**Crystals with the Heusler structure: bulk modulus, longitudinal speed of sound and lattice parameter a**

We report here the bulk modulus, longitudinal speed of sound and lattice parameter a of 10 crystals with the Heusler structure, as calculated at the PET-OMat-S level in UPET.

| crystal | bulk modulus (GPa) | longitudinal speed of sound (km/s) | a (Å) |
|---|---|---|---|
| Eu2AlHg | 34.20 | 2.8 | 7.706 |
| KNa2Sb | 17.87 | 3.4 | 7.810 |
| MgScAg2 | 72.84 | 4.1 | 6.760 |
| MgNi2Sn | 112.52 | 4.9 | 6.165 |
| TiAlNi2 | 163.56 | 6.3 | 5.886 |
| NaLi2P | 39.46 | 6.4 | 6.244 |
| NbAlRu2 | 224.40 | 6.5 | 6.197 |
| TiMn2Mo | 218.06 | 6.6 | 5.947 |
| CrCo2Si | 217.07 | 6.7 | 5.638 |
| Al2FeRh | 187.92 | 6.8 | 5.871 |

Broadly speaking, the longitudinal speed of sound follows the bulk modulus: where one is higher, the other is usually higher. NbAlRu2 and Al2FeRh depart from this pattern: with 224.40 GPa against 187.92 GPa, NbAlRu2 has the higher bulk modulus, yet its longitudinal speed of sound of 6.5 km/s is lower than the 6.8 km/s found for Al2FeRh. The same holds for MgNi2Sn relative to NaLi2P. Although the bulk modulus of MgNi2Sn (112.52 GPa) is higher than that of NaLi2P (39.46 GPa), the longitudinal speed of sound of MgNi2Sn (4.9 km/s) is lower than that of NaLi2P (6.4 km/s). Values of the bulk modulus range from 17.87 GPa for KNa2Sb to 224.40 GPa for NbAlRu2.